### Density, density of states near the Fermi level and mean nearest-neighbour distance for crystals that contain germanium

We calculated the density, density of states near the Fermi level and mean nearest-neighbour distance of 13 crystals that contain germanium. The method was revTPSS, and the program was VASP. The results are in the table. The mean atomic mass in the table followed directly from each formula.

| crystal | density (g/cm³) | DOS within 0.2 eV of the Fermi level (states/eV per atom) | mean nearest-neighbour distance (Å) | mean atomic mass (u) |
|---|---|---|---|---|
| Ti2SiGe (C2/m) | 5.493 | 0.57 | 2.6235 | 49 |
| ZrTaSiGe (Pmmm) | 9.097 | 0.50 | 2.6737 | 93 |
| ZrTiSiGe (Pmmm) | 6.008 | 0.50 | 2.7110 | 60 |
| Ta3Ge5 (Pmmm) | 11.410 | 0.45 | 2.6181 | 113 |
| TaSi3Ge4 (P-43m) | 5.082 | 0.45 | 2.4425 | 69 |
| GeSn (C2/m) | 7.070 | 0.45 | 2.7372 | 96 |
| Si3Ge (R-3m) | 2.954 | 0.44 | 2.4727 | 39 |
| Ag2HgGe (F-43m) | 10.971 | 0.42 | 2.8859 | 122 |
| LaAl2Ge2 (P-3m1) | 5.064 | 0.36 | 2.6664 | 68 |
| Ti2VSi4Ge2 (C222) | 5.440 | 0.34 | 2.5365 | 45 |
| Ni2Pt2SiGe3 (Pm) | 10.941 | 0.34 | 2.3659 | 94 |
| YAl2Ge2 (P-3m1) | 4.667 | 0.31 | 2.6219 | 58 |
| Pt2Ir2SiGe3 (Pm) | 13.747 | 0.15 | 2.4508 | 128 |

A higher mean atomic mass generally went with a higher density. This was a tendency, not a strict rule. An exception appeared with LaAl2Ge2. Its mean atomic mass of 68 u exceeded the 49 u of Ti2SiGe. Its density of 5.064 g/cm³ was nonetheless lower than that of Ti2SiGe, which was 5.493 g/cm³. The atoms of LaAl2Ge2 were heavier, yet LaAl2Ge2 was the less dense crystal. Its atoms took up more room: 22.17 Å³ per atom against 14.85 Å³ for Ti2SiGe. Density is mean atomic mass over volume per atom. The extra room more than made up for the mass. Pt2Ir2SiGe3 had the highest density in the table, 13.747 g/cm³. Si3Ge had the lowest, 2.954 g/cm³.